### Formation energy and volume per atom of crystals of space group Pm that contain oxygen

This table holds 14 crystals of space group Pm that contain oxygen. For each one it gives the formation energy and volume per atom, as calculated with PBEsol in GPAW.

| crystal | formation energy (eV/atom) | volume per atom (Å³) |
|---|---|---|
| Hf2TiVO8 | -2.98 | 18.3 |
| TaNbO5 | -2.78 | 13.7 |
| HfTiV2O8 | -2.70 | 16.6 |
| HfTi2Pb3O9 | -2.42 | 13.1 |
| TaNb2SbO10 | -2.40 | 13.8 |
| WSiO5 | -2.19 | 13.5 |
| TaNbBi2O8 | -2.05 | 13.9 |
| Mg2ZnCdO4 | -1.93 | 12.8 |
| WSnO5 | -1.84 | 13.6 |
| Mg2ZnCdSO3 | -1.69 | 14.8 |
| MgZnCd2O4 | -1.52 | 13.8 |
| MgZnGe2O4 | -1.46 | 13.8 |
| CdPbS2O6 | -1.25 | 13.5 |
| Ag2H2SeO | -0.21 | 14.6 |

The formation energy is highest for Ag2H2SeO (-0.21 eV/atom) and lowest for Hf2TiVO8 (-2.98 eV/atom). No clear pattern connects the volume per atom with the formation energy in this table. Mg2ZnCdSO3 and Ag2H2SeO are close in volume per atom, with 14.8 Å³ and 14.6 Å³. In formation energy they are far apart, at -1.69 eV/atom and -0.21 eV/atom.